For this table we calculated the elastic constant C11 and longitudinal speed of sound of 7 crystals of space group P3m1, using SevenNet-l3i5 as implemented in SevenNet 0.13.0.

```
crystal    C11 (GPa)  longitudinal speed of sound (km/s)
Cd6TeS5         69.8                                 3.8
MgZnSe2         71.6                                 4.2
Mg4SiSnO8      133.2                                 6.1
ScGaInN3       282.1                                 6.2
YScGaN3        305.5                                 7.1
VWC            364.5                                 5.8
Ta3VCN3        512.9                                 6.4
```

At the upper end of the elastic constant C11 range is Ta3VCN3, with 512.9 GPa. At the lower end is Cd6TeS5, with 69.8 GPa. As a rule of thumb for this set, the higher the elastic constant C11, the higher the longitudinal speed of sound, with some exceptions. The trend does not hold for VWC and ScGaInN3. VWC has a higher elastic constant C11 than ScGaInN3 (364.5 GPa and 282.1 GPa). Its longitudinal speed of sound of 5.8 km/s is still lower than the 6.2 km/s of ScGaInN3. Of the crystals in the table, 3 contain nitrogen. Their mean elastic constant C11 is 366.8 GPa, while the rest average 159.8 GPa. These calculations cover properties, not whether a crystal can be made, and some of the crystals listed are purely hypothetical.